## Volume per atom, density, Poisson's ratio and shear modulus of elemental crystals

Calculations with r2SCAN, performed in the unnamed plane-wave code, provide the volume per atom, density, Poisson's ratio and shear modulus of the 9 elemental crystals gathered in the following table.

| crystal | structure | volume per atom (Å³) | density (g/cm³) | Poisson's ratio | shear modulus (GPa) |
|---|---|---|---|---|---|
| Ti | P6/mmm | 17.01 | 4.7 | 0.252 | 70.49 |
| Si | Ia-3 | 18.36 | 2.5 | 0.178 | 75.11 |
| Li | fcc | 21.02 | 0.5 | 0.318 | 5.40 |
| Li | bcc | 21.04 | 0.5 | 0.352 | 4.28 |
| Sc | P6/mmm | 24.65 | 3.0 | 0.260 | 31.60 |
| Sc | bcc | 25.08 | 3.0 | 0.384 | 13.84 |
| Sn | P6_3/mmc | 35.37 | 5.6 | 0.254 | 25.40 |
| Sr | bcc | 55.65 | 2.6 | 0.356 | 3.34 |
| Ba | bcc | 65.04 | 3.5 | 0.212 | 6.06 |

The shear modulus ranges from 3.34 GPa for Sr to 75.11 GPa for Si. In most cases, a crystal with a higher Poisson's ratio than another has a lower shear modulus.

Among the departures from this tendency is Sc (P6/mmm). Its Poisson's ratio of 0.260 exceeds the 0.212 of Ba, whereas its shear modulus (31.60 GPa) is higher than the 6.06 GPa found for Ba. Consider Ti and Sn: their Poisson's ratios nearly coincide (0.252 and 0.254), whereas the shear modulus is 70.49 GPa for the former and 25.40 GPa for the latter.